The table below lists the change in volume per atom and distance to the site's neighbours of 9 point defects in crystals that contain oxygen, as calculated with PET-MAD-S 1.6 in UPET.

```
crystal   crystal structure                                            defect  change in volume (%)  mean distance to neighbours (Å)
HfNbO4                P-4m2                        Zr-doped, cell of 24 atoms                  0.22                           2.0628
SiO2                   Ibam                                          2.08% Se                  4.25                           2.2106
WO3               ReO3 type                                          11.1% Ta                  1.56                           1.9719
ZnO                wurtzite                                          12.5% Ga                  0.53                           1.8930
ZnCdO2                 R-3m                                            25% Cl                 22.36                           2.8234
Cu2SeO                P-4m2  12.5% H, −1.6% biaxial strain in the (001) plane                 −0.25                           1.8407
LaCuO3                 R-3c                                          12.5% Cd                  3.25                           2.1415
K2NbSbO6             P4/mmm                         W-doped, cell of 40 atoms                 −0.15                           1.9285
MgZnO2                  R3m                                            25% Al                 −1.36                           1.8160
```

In general, crystals with a larger distance to the site's neighbours also have a larger change in volume per atom, although the relation is not strict. The tendency is not followed by Zr-doped HfNbO4 and WO3 with 11.1% Ta. Here Zr-doped HfNbO4 has the larger distance to the site's neighbours, 2.0628 Å compared with 1.9719 Å, while its change in volume per atom of 0.22 % is smaller than the value of 1.56 % for WO3 with 11.1% Ta. At 22.36 %, the change in volume per atom of ZnCdO2 with 25% Cl is the largest in this set. That of MgZnO2 with 25% Al, at −1.36 %, is the smallest.